Table lists 7 germanium vacancies with maximum shift of a host atom, outward shift of the neighbours and defect formation energy, calculated with PET-OMat-S in UPET.

```
crystal     crystal structure                                       defect  max. shift of a host atom (Å)  mean outward shift of neighbours (Å)  defect formation energy (eV)
GePb2                   I-4m2                 Ge vacancy, cell of 29 atoms                           0.85                                -0.535                         0.705
GeSn                   P2_1/m  Ge vacancy (next to 4 Sn), cell of 23 atoms                           0.76                                -0.469                         1.343
Ge                   P6_3/mmc   Ge vacancy (site 1 of 2), cell of 31 atoms                           0.45                                -0.167                         2.358
Si3Ge7C4                  R3m   Ge vacancy (site 5 of 7), cell of 41 atoms                           0.42                                -0.366                        -1.281
SiGe5N8                    Cc   Ge vacancy (site 3 of 5), cell of 27 atoms                           0.26                                 0.080                         8.873
WSiGe                    I4mm                 Ge vacancy, cell of 26 atoms                           0.18                                -0.012                         1.665
CoNi3Si3Ge                 Pm                 Ge vacancy, cell of 31 atoms                           0.11                                -0.023                         1.714
```

Crystals with a higher defect formation energy mostly have a larger outward shift of the neighbours as well. Exception: the Ge vacancy in Ge has the higher defect formation energy (2.358 eV vs 1.665 eV for the Ge vacancy in WSiGe), but its outward shift of the neighbours is smaller (-0.167 Å vs -0.012 Å). Of all entries, the Ge vacancy in SiGe5N8 has the highest defect formation energy and the Ge vacancy in Si3Ge7C4 the lowest (8.873 eV and -1.281 eV). Reference for the defect energies is the pure elements, with which atoms are exchanged. All defects are neutral.